Calculated formation energy and lattice parameter c of crystals of space group P4/n that contain antimony

The table brings together 14 crystals of space group P4/n that contain antimony and their formation energy and lattice parameter c, every figure the result of a calculation with PBE, run in VASP.

```
crystal      formation energy (eV/atom)  c (Å)
Mn5CoSb9                          0.147  7.989
V5Bi4Sb5                          0.146  8.268
Mn5NiSb5As4                      -0.001  7.677
Ta5NiSb9                         -0.014  8.398
Ti5CoSb9                         -0.308  8.377
Hf5CrSb9                         -0.334  8.604
Zr5CrSb9                         -0.474  8.696
Sc5FeSb9                         -0.492  8.934
Zr5MnSb9                         -0.498  8.710
Zr5CoSb9                         -0.529  8.784
Sc5NiSb9                         -0.558  8.968
Zr5NiSb9                         -0.567  8.792
Tb5FeSb9                         -0.599  8.658
Tb5NiSb9                         -0.660  9.575
```

The formation energy spans the range from -0.660 eV/atom for Tb5NiSb9 to 0.147 eV/atom for Mn5CoSb9. On the whole, crystals with a larger lattice parameter c have a lower formation energy, though the rule is not strict. The trend is not without exceptions. The lattice parameter c of Sc5FeSb9 is larger than that of Tb5FeSb9, 8.934 Å compared with 8.658 Å, but the formation energy of Sc5FeSb9 is higher: -0.492 eV/atom against -0.599 eV/atom. If the table is split in two, the 3 crystals that contain manganese average -0.117 eV/atom in formation energy, while the remaining ones average -0.399 eV/atom.